For 10 crystals of space group P4/mmm, the density and maximum zone-centre phonon frequency without LO shift were calculated with PET-OMat-S using UPET. The results are collected in the following table.

| crystal | density (g/cm³) | max. phonon at Γ, no LO shift (cm⁻¹) |
|---|---|---|
| Li2InPTe | 4.35 | 432.40 |
| Al4GaCu5 | 6.12 | 353.78 |
| La2ScBiO6 | 6.70 | 651.26 |
| AlCd7 | 7.63 | 152.56 |
| Co6GeSnC2 | 8.67 | 683.63 |
| AlRuBi2O6 | 9.07 | 666.82 |
| InCo6BiN2 | 9.81 | 538.73 |
| HfCrN2 | 10.14 | 517.03 |
| TiAg2Au | 10.81 | 189.56 |
| Rh2WMo | 13.57 | 214.98 |

The density ranges from 4.35 g/cm³ for Li2InPTe to 13.57 g/cm³ for Rh2WMo. Comparing the columns for maximum zone-centre phonon frequency without LO shift and density reveals no consistent trend.